This table gives calculated values of band gaps for 10 crystals that contain aluminium. The calculations were done with HSE06@PBE in GPAW 26.7.0. A separate method, r2SCAN, was used to relax the crystal structures before these calculations were run. Only the mean atomic mass column was not calculated in this way: it is taken from the formula.

| crystal | structure | mean atomic mass (u) | band gap (eV) |
|---|---|---|---|
| Al4GaB3As8 | Cm | 50.6 | 1.218 |
| AlPO4 | P6_422 | 20.3 | 7.473 |
| Al5SbAs5P | Cm | 55.2 | 0.577 |
| LuAl2InO6 | R3 | 44.0 | 4.583 |
| Al2GaAsP2 | P3m1 | 43.4 | 2.129 |
| Al2GaN3 | C222 | 27.6 | 4.606 |
| Al2O3 | Ia-3 | 20.4 | 7.330 |
| GaAlSb2 | Cm | 85.1 | 1.149 |
| AlInSbP | Cm | 73.6 | 0.952 |
| Li3Al2GaO6 | C2/m | 20.0 | 7.148 |

Of the crystals in the table, AlPO4 has the largest band gap, at 7.473 eV, and Al5SbAs5P has the smallest, at 0.577 eV. In most cases, a crystal whose band gap is larger has a lower mean atomic mass. Not every pair follows this. The mean atomic mass of GaAlSb2 (85.1 u) is higher than that of Al5SbAs5P (55.2 u), even though GaAlSb2 has a larger band gap, 1.149 eV against 0.577 eV. Splitting the table in two is useful here: the 4 crystals that contain oxygen average 6.633 eV in band gap, and the others average 1.772 eV.